The values below were calculated, not measured. They cover maximum atomic spin moment and degree of spin polarisation near the Fermi level for 13 crystals of four elements and were obtained with AM05 in SIESTA 5.4.2. Before these calculations, the structures had been relaxed with PBE.

```
crystal,structure,max. spin moment of an atom (μB),degree of spin polarisation (%)
BaSrRu2O6,Imm2,1.160,16
LaCrPO,P4/nmm,2.061,27
VCrCN,R3m,1.683,44
CrNiPdPt,Cmmm,2.415,44
Mn2Fe2Ni3Pd,Pmmm,3.226,46
Co3Pd3Si2Ge,P-6,0.597,48
CrRuCN,R3m,1.759,49
FeNiPdPt,Cmmm,3.085,53
In2CoAu6Pd,P3m1,1.798,54
CoNiPdPt,Cmmm,1.943,63
CrWCN,R3m,1.181,65
BaLaCo2O6,P4/mmm,1.760,76
Ca2TaRuO6,I4/m,0.730,86
```

The maximum atomic spin moment ranged from 0.597 μB for Co3Pd3Si2Ge to 3.226 μB for Mn2Fe2Ni3Pd. No clear relation between degree of spin polarisation near the Fermi level and maximum atomic spin moment was found in this table.